Computed formation energy and band gap for crystals of space group P-6m2 that contain bromine

For 9 crystals of space group P-6m2 that contain bromine, the table gives the formation energy and band gap as r2SCAN calculations in the unnamed code yield them.

| crystal | formation energy (eV/atom) | band gap (eV) |
|---|---|---|
| RbSr2AsBr2 | -1.85 | 0.86 |
| Ni2AsBr | -0.14 | 0.00 |
| RbSn2AsBr2 | -0.82 | 0.00 |
| CsBa2AsBr2 | -1.91 | 1.36 |
| Cs2V2I3Br3 | -1.56 | 1.69 |
| Mg2BrCl3 | -1.86 | 3.58 |
| RbPb2AsBr2 | -1.01 | 0.41 |
| Cd2BrCl3 | -1.13 | 1.62 |
| Ni2PBr | -0.24 | 0.00 |

Averaged over the 5 crystals that contain arsenic, the band gap comes to 0.53 eV, compared with 1.72 eV for the rest. As a rule, the crystals with the larger band gap show the lower formation energy.

Cs2V2I3Br3 and CsBa2AsBr2 run against this trend: Cs2V2I3Br3 has the larger band gap (1.69 eV against 1.36 eV), yet its formation energy is higher, -1.56 eV/atom against -1.91 eV/atom. A further exception involves Cd2BrCl3 and RbSr2AsBr2. The band gap of Cd2BrCl3 is larger than that of RbSr2AsBr2 (1.62 eV versus 0.86 eV), but the formation energy of Cd2BrCl3, at -1.13 eV/atom, is higher than the -1.85 eV/atom of RbSr2AsBr2.